A table of crystals that contain tungsten: mean nearest-neighbour distance, effective electron mass and density

The table below lists the mean nearest-neighbour distance, effective electron mass and density of 16 crystals that contain tungsten, all calculated with PBE in the unnamed code.

```
crystal            mean nearest-neighbour distance (Å)  electron mass (mₑ)  density (g/cm³)
Ca2CrWO8 (I-4m2)                                  1.84               2.269            4.141
ZrWO5 (P1)                                        1.88               1.901            5.753
WPb3BrClO5 (Cmcm)                                 2.27               1.704            7.612
WSnO5 (I4mm)                                      1.87               0.996            4.771
ZrGa2WO8 (Amm2)                                   1.82               0.961            4.021
WPbO4 (I4_1/amd)                                  1.93               0.917            7.012
HfWO5 (Pmn2_1)                                    1.90               0.825            7.196
AlGaWO6 (P-42_1m)                                 1.92               0.736            6.734
WSe3 (Pbca)                                       2.37               0.696            5.232
Na2WO4 (Cmcm)                                     1.95               0.653            4.392
W2TeO9 (Imma)                                     1.91               0.519            5.845
WSnO5 (Pmm2)                                      1.88               0.499            6.777
TiWO5 (Pmma)                                      1.87               0.469            6.094
HfWO5 (I4mm)                                      1.88               0.462            5.351
ZrWO5 (I4mm)                                      1.88               0.447            4.247
WO3 (Cmcm)                                        1.81               0.399            6.703
```

The effective electron mass spans the range from 0.399 mₑ for WO3 to 2.269 mₑ for Ca2CrWO8. Knowing the effective electron mass of a crystal in this table tells one little about its mean nearest-neighbour distance.